This record gives calculated net spin moments per atom for 11 crystals of space group I4mm. The calculations were run in VASP with r2SCAN. Structural relaxation had been done separately, with PBEsol. The mean atomic mass was not a result of the calculations. It followed from the chemical formula.

```
crystal        net moment per atom (μB)  mean atomic mass (u)
KMnTlF4                           0.714                 53.49
KYIrO4                            0.132                 54.89
Fe2CoNi2                          1.710                 57.60
KCeIrO4                           0.019                 62.20
Fe4CoNi5Ru2                       1.391                 64.83
Al8CoPtRh4Ru2                     0.052                 67.73
CoNiRu                            0.925                 72.90
MnCoPd                            0.000                 73.43
TaVSe5                            0.122                 89.54
EuIn2SiGe                         1.395                 96.46
Ti3W4                             0.336                125.57
```

The upper end of the net spin moment per atom range was 1.710 μB, for Fe2CoNi2. The lower end was 0.000 μB, for MnCoPd. The data showed no consistent trend between the net spin moment per atom and the mean atomic mass. Fe4CoNi5Ru2 and EuIn2SiGe had nearly the same net spin moment per atom (1.391 μB and 1.395 μB) but clearly different mean atomic mass: 64.83 u against 96.46 u.